**Ionisation energy and minimum direct gap for a set of films with (11-20) faces**

Below are the ionisation energy and minimum direct gap of 10 films with (11-20) faces. All values were calculated with HSE06, using VASP. The structures used here are those relaxed with PBEsol.

| crystal | crystal structure | film | ionisation energy (eV) | minimum direct gap (eV) |
|---|---|---|---|---|
| CsRbTiF6(11-20) | P3m1 | 9.1 Å | 9.53 | 6.53 |
| AlBN2(11-20) | P3m1 | 7.1 Å | 5.75 | 3.62 |
| CaMgTe2(11-20) | P3m1 | 7.1 Å | 5.82 | 3.26 |
| ScAgS2(11-20) | R3m | 3.7 Å | 6.43 | 3.16 |
| Mg2AsCl(11-20) | R3m | 4.4 Å | 5.80 | 2.64 |
| ZnHgSe2(11-20) | P3m1 | 8.3 Å | 6.18 | 2.12 |
| GaInSb2(11-20) | P3m1 | 4.5 Å | 5.45 | 1.90 |
| HgZnTe2(11-20) | R3m | 6.7 Å | 5.50 | 1.83 |
| Ge4SnTe4S(11-20) | R3m | 6.3 Å | 4.92 | 0.88 |
| Al2GaSbAs2(11-20) | P3m1 | 6.2 Å | 5.51 | 0.80 |

- In the table, CsRbTiF6(11-20) has the highest ionisation energy, at 9.53 eV, and Ge4SnTe4S(11-20) has the lowest ionisation energy, at 4.92 eV.
- In most cases, a crystal whose minimum direct gap is larger also has a higher ionisation energy.
- An exception: AlBN2(11-20), with a larger minimum direct gap than ZnHgSe2(11-20) (3.62 eV against 2.12 eV), has an ionisation energy of 5.75 eV, which is lower than the 6.18 eV of ZnHgSe2(11-20).
- GaInSb2(11-20) and Al2GaSbAs2(11-20) deviate too: the larger minimum direct gap belongs to GaInSb2(11-20) (1.90 eV, against 0.80 eV for Al2GaSbAs2(11-20)), but so does the lower ionisation energy (5.45 eV, against 5.51 eV).